**A table of Debye temperature, longitudinal speed of sound and bulk modulus for crystals of space group Pmmm**

Each row is one of 9 crystals of space group Pmmm, and the columns give its Debye temperature, longitudinal speed of sound and bulk modulus as calculated with MACE-MPA-0 using MACE.

| crystal | elastic Debye temperature (K) | longitudinal speed of sound (km/s) | bulk modulus (GPa) |
|---|---|---|---|
| ScZrGa2 | 356.44 | 5.085 | 90.8 |
| TaNb3C4 | 663.52 | 8.019 | 345.4 |
| HfSiSn2O8 | 549.75 | 6.923 | 200.6 |
| Ta2AgAu | 242.87 | 4.024 | 183.0 |
| Hf2SiGeO8 | 562.32 | 6.821 | 205.8 |
| MnRu3 | 516.08 | 6.425 | 248.8 |
| Cd2Co3Ni3C2 | 408.95 | 5.363 | 163.2 |
| CrFeNi2 | 522.42 | 6.274 | 185.9 |
| FeNi2Pt | 365.32 | 4.994 | 198.5 |

The highest bulk modulus in the table belongs to TaNb3C4 (345.4 GPa), the lowest to ScZrGa2 (90.8 GPa). Where the Debye temperature is higher, the bulk modulus is usually higher too. An exception is HfSiSn2O8: its Debye temperature is higher than that of MnRu3 (549.75 K against 516.08 K), yet its bulk modulus is lower (200.6 GPa against 248.8 GPa).